The following table gives calculated values of lattice parameter a, elastic constant C12, elastic constant C44 and longitudinal speed of sound for 17 crystals with the half-Heusler structure. The calculations were carried out in MACE at the MACE-MPA-0 level.

```
crystal,a (Å),C12 (GPa),C44 (GPa),longitudinal speed of sound (km/s)
NbRuSi,5.97,195,98,7.171
CoMoSi,5.56,181,97,7.148
TaFeSb,5.91,163,54,5.237
PtRhSi,5.66,123,57,5.067
HfRuSi,6.03,110,41,4.752
NiReBi,6.04,106,9,3.223
TiVSi,5.94,104,19,5.745
TiNiGe,5.67,103,75,5.891
ScNiSb,6.11,75,66,5.631
PdGeAs,6.10,71,8,3.642
ScAuSn,6.53,63,39,3.868
LaPtBi,6.95,56,30,3.352
GdNiBi,6.54,51,39,3.939
CdPtPb,6.63,45,12,2.505
InNiSb,6.30,44,21,3.742
LiZnP,5.75,42,46,5.995
NaAlGe,6.39,22,14,4.605
```

The longitudinal speed of sound and the elastic constant C44 broadly rise together: crystals whose longitudinal speed of sound is higher usually also have a higher elastic constant C44. One pair that departs from this trend is TiVSi and HfRuSi. Although the longitudinal speed of sound of TiVSi is higher (5.745 km/s compared with 4.752 km/s), its elastic constant C44 of 19 GPa is lower than the 41 GPa found for HfRuSi. In the results for LiZnP and ScNiSb, the expected ordering is broken once more, as the elastic constant C44 of LiZnP, 46 GPa, is lower than the 66 GPa of ScNiSb, even though LiZnP has the higher longitudinal speed of sound, with 5.995 km/s compared with 5.631 km/s. Splitting the table into the 5 crystals that contain silicon and the rest, we obtain mean elastic constant C44 values of 62 GPa and 34 GPa, respectively. The calculated elastic constant C44 reaches its largest value for NbRuSi, namely 98 GPa, and its smallest for PdGeAs, namely 8 GPa.